We run VASP with PBEsol on 9 films with (11-20) faces and report their calculated surface energy, electron affinity, ionisation energy and mean nearest-neighbour distance in the table.

```
crystal             crystal structure   film  surface energy (J/m²)  electron affinity (eV)  ionisation energy (eV)  mean nearest-neighbour distance (Å)
MgPbSe2(11-20)                   R-3m  6.1 Å                   0.65                   4.219                   4.354                                 2.72
Hg2TeSe(11-20)                    R3m  6.7 Å                   0.19                   4.408                   5.072                                 2.66
AlGaAsP(11-20)                   P3m1  9.8 Å                   0.73                   4.017                   5.337                                 2.37
ScInPN(11-20)                     R3m  3.8 Å                   0.52                   3.442                   5.341                                 2.13
AlGa4AsP4(11-20)                  R3m  7.8 Å                   0.84                   4.257                   5.349                                 2.34
Ag2IBr(11-20)                     R3m  8.9 Å                   0.07                   4.188                   5.889                                 2.66
Zn3Cd2Se2S3(11-20)                R3m  4.0 Å                   0.33                   3.545                   6.012                                 2.31
Ag2BrCl(11-20)                   R-3m  3.9 Å                   0.26                   4.364                   6.014                                 2.51
MgZn2S3(11-20)                    R3m  5.8 Å                   0.54                   3.289                   6.173                                 2.29
```

Where the mean nearest-neighbour distance is larger, the electron affinity is usually larger too. MgPbSe2(11-20) and Ag2BrCl(11-20) run against this tendency: MgPbSe2(11-20) has the larger mean nearest-neighbour distance of the two (2.72 Å against 2.51 Å), yet its electron affinity, 4.219 eV, is smaller than that of Ag2BrCl(11-20), 4.364 eV. Of all entries, MgPbSe2(11-20) has the largest mean nearest-neighbour distance, at 2.72 Å, and ScInPN(11-20) has the smallest, at 2.13 Å.